**Shear modulus and elastic constant C11 in crystals that contain selenium**

With MACE-MPA-0 in MACE, we calculate the shear modulus and elastic constant C11 of 11 crystals that contain selenium and list them below.

| crystal | structure | shear modulus (GPa) | C11 (GPa) |
|---|---|---|---|
| LiY3Se2S3 | P-62m | 4.99 | 53.1 |
| AlGaSe3 | R-3c | 19.15 | 100.5 |
| Mg4TeSe2S | I-42m | 17.30 | 60.5 |
| Zn2SeO | P3m1 | 16.30 | 88.7 |
| PbSe | rock salt | 22.02 | 97.3 |
| MgMnSeS | R3m | 34.16 | 117.4 |
| MgCd3Se2S2 | P3m1 | 15.06 | 66.8 |
| Ge4Te3Se | R3m | 14.71 | 70.3 |
| ZnNiSe2 | R-3m | 31.99 | 130.6 |
| WSeO6 | P4/mmm | 94.83 | 428.2 |
| CaIn2Se4 | I-42m | 6.78 | 35.8 |

Where the shear modulus is higher, the elastic constant C11 tends to be higher too. Mg4TeSe2S and Ge4Te3Se break the tendency. The shear modulus is higher for Mg4TeSe2S (17.30 GPa, against 14.71 GPa), while the elastic constant C11 is lower for Mg4TeSe2S (60.5 GPa, against 70.3 GPa). We find the highest shear modulus for WSeO6, at 94.83 GPa, and the lowest shear modulus for LiY3Se2S3, at 4.99 GPa.